We consider 7 point defects in crystals that contain palladium. For each of them, maximum shift of a host atom and density of states near the Fermi level were calculated with PBE+D3(BJ), using VASP 6.6.1.

| crystal | crystal structure | defect | max. shift of a host atom (Å) | DOS within 0.4 eV of the Fermi level (states/eV per atom) |
|---|---|---|---|---|
| TaNbPdS6 | Cm | Ta interstitial, cell of 28 atoms | 0.15 | 0.302 |
| PdPtTe2S2 | Pm | S-on-Te antisite (9-fold site), cell of 24 atoms | 0.16 | 0.337 |
| AlPd4RuI2 | I4/mmm | Ru vacancy, cell of 31 atoms | 0.20 | 0.778 |
| PdBi2 | I4/mmm | Bi-on-Pd antisite, cell of 27 atoms | 0.21 | 0.436 |
| Nb2PdS3O3 | Cm | O vacancy (site 2 of 3), cell of 26 atoms | 0.29 | 0.161 |
| Ta2PdS6 | C2/m | Ta vacancy, cell of 26 atoms | 1.46 | 0.223 |
| PdAs2 | I4/mmm | As interstitial, cell of 28 atoms | 1.90 | 0.400 |

Now we compare the maximum shift of a host atom with the density of states near the Fermi level. In this table, no clear relation between them can be seen. For the As interstitial in PdAs2 the maximum shift of a host atom is 1.90 Å, the largest value in the table. For the Ta interstitial in TaNbPdS6 it is 0.15 Å, the smallest value.